Maximum zone-centre phonon frequency without LO shift and volume per atom for a set of crystals with the zinc-blende structure

For 11 crystals with the zinc-blende structure, the maximum zone-centre phonon frequency without LO shift and volume per atom were calculated with SevenNet-0 using SevenNet 0.13.0. The results are given below.

| crystal | max. phonon at Γ, no LO shift (cm⁻¹) | volume per atom (Å³) |
|---|---|---|
| InBi | 116 | 40.168 |
| InSb | 153 | 36.511 |
| GeSn | 186 | 30.002 |
| NbN | 216 | 13.744 |
| InP | 274 | 26.426 |
| ZrN | 278 | 15.538 |
| GaP | 287 | 20.882 |
| AlAs | 289 | 23.497 |
| VN | 337 | 10.938 |
| InN | 406 | 16.182 |
| GaN | 471 | 11.742 |

- Of the crystals listed, InBi has the largest volume per atom (40.168 Å³) and VN the smallest volume per atom (10.938 Å³).
- As a rule, though with exceptions, the crystals with a larger volume per atom have a lower maximum zone-centre phonon frequency without LO shift.
- The tendency does not hold for AlAs and NbN. Although AlAs has the larger volume per atom, 23.497 Å³ compared with 13.744 Å³, its maximum zone-centre phonon frequency without LO shift of 289 cm⁻¹ is higher than the 216 cm⁻¹ of NbN.
- The mean volume per atom is 13.629 Å³ among the 5 crystals that contain nitrogen and 29.581 Å³ among the others.